This table gives the effective hole mass, formation energy, density and volume per atom of 8 crystals of space group C2/m. The figures were calculated, using r2SCAN+rVV10 within the unnamed code.

```
crystal    hole mass (mₑ)  formation energy (eV/atom)  density (g/cm³)  volume per atom (Å³)
SnBiSbTe4           0.150                      −0.226             6.83                  33.4
PtSnSe2S2           0.410                      −0.481             6.35                  23.3
HfPtS4              1.028                      −1.106             6.63                  20.9
PdSiS3              1.377                      −0.695             3.70                  20.7
Sc6GaN7             0.415                      −1.959             4.69                  11.1
Mg4Cd3O7            1.232                      −2.200             5.90                  11.0
Sc6AlN7             0.380                      −2.110             4.29                  10.9
Sc6BN7              0.371                      −1.643             4.21                  10.7
```

- The volume per atom ranges from 10.7 Å³ for Sc6BN7 up to 33.4 Å³ for SnBiSbTe4.
- As a general trend, a crystal with a larger volume per atom tends to have a higher formation energy too.
- The trend does not hold for Mg4Cd3O7 and Sc6BN7. Although the volume per atom of Mg4Cd3O7 is larger (11.0 Å³ against 10.7 Å³), its formation energy of −2.200 eV/atom is lower than the −1.643 eV/atom of Sc6BN7.